Computed defect formation energy and maximum shift of a host atom of point defects in crystals that contain chromium

This table collects calculated defect formation energy and maximum shift of a host atom for 12 point defects in crystals that contain chromium. The method throughout is SevenNet-0, and the program is SevenNet.

| crystal | crystal structure | defect | defect formation energy (eV) | max. shift of a host atom (Å) |
|---|---|---|---|---|
| MnCr2S4 | spinel | Mn-on-Cr antisite, cell of 28 atoms | 0.5 | 0.034 |
| CrMo3N4 | P-6m2 | Cr-on-Mo antisite (site 1 of 2), cell of 32 atoms | 0.0 | 0.068 |
| TiCrCo4 | F-43m | Co-on-Ti antisite, cell of 24 atoms | 2.1 | 0.075 |
| NaCrSeS | R3m | Na vacancy, cell of 27 atoms | 1.7 | 0.075 |
| CrSi | P2_13 | H interstitial, cell of 33 atoms | 0.1 | 0.124 |
| CrCuS2 | R3m | Cr-on-Cu antisite, cell of 28 atoms | 0.2 | 0.145 |
| Cr2CdS4 | spinel | Cr-on-Cd antisite, cell of 28 atoms | 0.3 | 0.150 |
| CrMoC2 | P6_3/mmc | Cr vacancy, cell of 31 atoms | 3.2 | 0.187 |
| CrSi2 | P6_222 | Si vacancy, cell of 26 atoms | 0.8 | 0.193 |
| TiCrCN | R3m | C vacancy, cell of 27 atoms | −0.3 | 0.242 |
| NaCrSe2 | R-3m | Li interstitial, cell of 29 atoms | −0.5 | 0.390 |
| ThCr2Si2 | I4/mmm | Cr interstitial, cell of 26 atoms | 1.9 | 1.062 |

The largest maximum shift of a host atom in the table belongs to the Cr interstitial in ThCr2Si2 (1.062 Å). The smallest maximum shift of a host atom belongs to the Mn-on-Cr antisite in MnCr2S4 (0.034 Å). Knowing the defect formation energy of a crystal here tells one little about its maximum shift of a host atom. For the 3 crystals that contain silicon, the mean maximum shift of a host atom comes to 0.460 Å. The remaining crystals give a mean of 0.152 Å.

All defects considered here carry no charge. Their energies refer to atoms exchanged with the pure elements.